For 11 crystals that contain silicon, the band gaps were calculated with PBEsol. The calculations were done in SIESTA 5.4.2. The table shows the results. These calculations start from structures that had already been relaxed with PBE. The mean atomic mass column was not calculated. It comes from the formula of each crystal.

```
crystal	mean atomic mass (u)	band gap (eV)
Si4Ge5Pb2C (P3m1)	75.2	0.00
TiNbSi4 (Amm2)	42.2	0.00
Si2GeSn3O12 (P2)	37.6	1.78
Ge2SiN4 (Cc)	32.8	2.41
Si5Sn (Amm2)	43.2	0.00
ZrSi4GeN8 (R3m)	27.7	1.17
SiGeO4 (R-3m)	27.5	3.81
Si2GeN4 (Cc)	26.4	3.22
Mg2SiSnP4 (C2)	39.9	1.55
MoSi2C3 (P3m1)	31.4	0.00
K2MgSiO4 (F-43m)	24.3	2.76
```

In most cases, a higher mean atomic mass goes with a smaller band gap. Comparing Mg2SiSnP4 and MoSi2C3 shows an exception. The mean atomic mass is higher for Mg2SiSnP4 (39.9 u) than for MoSi2C3 (31.4 u). The band gap, however, is larger for Mg2SiSnP4 (1.55 eV) than for MoSi2C3 (0.00 eV). Compare ZrSi4GeN8 and SiGeO4. Their mean atomic mass is almost the same, 27.7 u and 27.5 u. Their band gap is not, with 1.17 eV for ZrSi4GeN8 and 3.81 eV for SiGeO4. Of the crystals in the table, 3 contain oxygen. Their mean band gap is 2.78 eV. The mean band gap of all others is 1.04 eV. PBEsol tends to give band gaps below the measured values.